For this table I ran SIESTA with optB88-vdW on 14 crystals of space group C2/m and took their mean nearest-neighbour distance, density and band gap from the output.

```
crystal	mean nearest-neighbour distance (Å)	density (g/cm³)	band gap (eV)
Ta5MoC6	2.2236	13.314	0.000
HfTa3O8	2.0400	9.677	0.000
Ni3Sn4	2.6193	8.286	0.000
ZrHf3O8	2.0966	8.171	3.613
HfO2	1.9993	7.926	4.813
In3Ag2Sn	3.0943	7.828	0.000
YAlGaN3	2.1419	5.639	1.516
PtSnS4	2.4701	5.628	0.591
MnBiS3	2.4431	5.364	0.366
Co4NiSi10	2.3291	4.833	0.000
ZrO2	2.0167	4.519	4.280
ZnCu2Cl6	2.4478	3.703	0.000
TiO2	1.8623	3.651	2.737
NbCl4	2.3966	3.174	0.963
```

Where the mean nearest-neighbour distance is larger, the band gap is mostly smaller. An exception I noticed is NbCl4: its mean nearest-neighbour distance of 2.3966 Å is above the 2.0400 Å of HfTa3O8, but its band gap, 0.963 eV, is larger than the 0.000 eV I get for HfTa3O8. For the series TiO2 2.737 eV, ZrO2 4.280 eV, HfO2 4.813 eV, the band gap increases at each step down the group.